### Crystals that contain oxygen: band gaps

Using CP2K 2026.2, the band gaps were calculated at the LDA level for 6 crystals that contain oxygen, and the values are summarised in the following table. The crystal structures used in these calculations had previously been relaxed with PBEsol. Unlike the other columns, the mean atomic mass is obtained from the formula rather than from the calculations.

| crystal | structure | band gap (eV) | mean atomic mass (u) |
|---|---|---|---|
| La2SnPbO6 | P4/mmm | 0.00 | 70.0 |
| La2TiFeO6 | R-3 | 0.00 | 47.8 |
| Y2O3 | R-3c | 4.40 | 45.2 |
| Zn3CuO4 | Cm | 0.00 | 40.5 |
| ScBO3 | R-3c | 4.15 | 20.8 |
| MgO | rock salt | 4.49 | 20.2 |

Broadly speaking, the mean atomic mass and the band gap move in opposite directions: where the former is higher, the latter is usually smaller. Y2O3 and Zn3CuO4 depart from this pattern: with 45.2 u against 40.5 u, Y2O3 has the higher mean atomic mass, yet its band gap of 4.40 eV is larger than the 0.00 eV found for Zn3CuO4.